**Crystals that contain gallium and their density, volume per atom and formation energy**

The density, volume per atom and formation energy given below for 14 crystals that contain gallium were obtained from PBEsol calculations performed with VASP. Unlike the other columns, the mean atomic mass is obtained from the formula alone and not from the calculations.

| crystal | structure | mean atomic mass (u) | density (g/cm³) | volume per atom (Å³) | formation energy (eV/atom) |
|---|---|---|---|---|---|
| Ga2In3Sb5 | Cm | 109.27 | 5.65 | 32.1 | -0.0816 |
| Al2GaIn3Sb3As3 | P31m | 88.18 | 5.14 | 28.5 | -0.1092 |
| GaIn4SbAs4 | Imm2 | 95.05 | 5.58 | 28.3 | -0.1788 |
| GaBiAsP | P3m1 | 96.15 | 5.92 | 27.0 | 0.0200 |
| Ga3Sb2As | P-4m2 | 87.94 | 5.50 | 26.5 | -0.1593 |
| Ga2SbAs2P | Cm | 73.67 | 5.14 | 23.8 | -0.0310 |
| AlGaIn2Se6 | R3 | 80.02 | 5.76 | 23.1 | -0.5383 |
| GaTlS2 | I222 | 84.56 | 6.15 | 22.8 | -0.3362 |
| GaAuS2 | I-42d | 82.70 | 6.63 | 20.7 | -0.3734 |
| Ga2GeS4 | I-4m2 | 48.62 | 4.42 | 18.3 | -0.3828 |
| NbGaSe2O2 | Cmmm | 58.76 | 6.01 | 16.2 | -1.2150 |
| Al4Ga4SbN7 | Pm | 37.91 | 4.88 | 12.9 | -0.7538 |
| Ti3Ga2Ni3B | Amm2 | 52.22 | 6.88 | 12.6 | -0.3931 |
| AlGa4InN6 | Cm | 42.06 | 5.90 | 11.8 | -0.6371 |

Across the table, the formation energy is highest for GaBiAsP (0.0200 eV/atom) and lowest for NbGaSe2O2 (-1.2150 eV/atom). On the whole, the formation energy tends to be higher where the volume per atom is larger.

GaIn4SbAs4 and Ga2SbAs2P provide a counterexample. The volume per atom of GaIn4SbAs4 is larger (28.3 Å³ against 23.8 Å³), but the formation energy of GaIn4SbAs4 is lower (-0.1788 eV/atom against -0.0310 eV/atom). Ga2In3Sb5 and GaBiAsP also run counter to the trend: although the volume per atom of Ga2In3Sb5 is larger (32.1 Å³ compared with 27.0 Å³), its formation energy, at -0.0816 eV/atom, is lower than that of GaBiAsP, at 0.0200 eV/atom. The mean formation energy is -0.0917 eV/atom for the 5 crystals that contain arsenic and -0.5235 eV/atom for those that do not.